For 8 crystals of three elements, the table gives the minimum optical phonon frequency and maximum zone-centre phonon frequency without LO shift as calculated with vdW-DF in SIESTA.

```
crystal                    min. optical phonon at Γ (cm⁻¹)  max. phonon at Γ, no LO shift (cm⁻¹)
LaZnAg (P-6m2)                                        99.5                                 171.5
ZrSiS (P4/nmm)                                       119.0                                 332.0
TaHgO3 (cubic perovskite)                           -149.2                                 437.6
TaCdO3 (cubic perovskite)                             67.4                                 509.1
Al2PN (P3m1)                                         152.7                                 615.9
WMoO6 (P4mm)                                        -154.9                                 971.5
B2PN (P-6m2)                                        -254.4                                1305.9
LiMgH2 (P4/mmm)                                     -345.9                                1385.1
```

At 152.7 cm⁻¹, the minimum optical phonon frequency of Al2PN is the highest in the table. At -345.9 cm⁻¹, that of LiMgH2 is the lowest. Where the maximum zone-centre phonon frequency without LO shift is higher, the minimum optical phonon frequency is usually lower. Compare Al2PN and LaZnAg: the maximum zone-centre phonon frequency without LO shift of Al2PN is higher (615.9 cm⁻¹ against 171.5 cm⁻¹), but its minimum optical phonon frequency is higher (152.7 cm⁻¹ against 99.5 cm⁻¹). In this table a negative frequency denotes an imaginary mode. Its presence means the structure is unstable as given.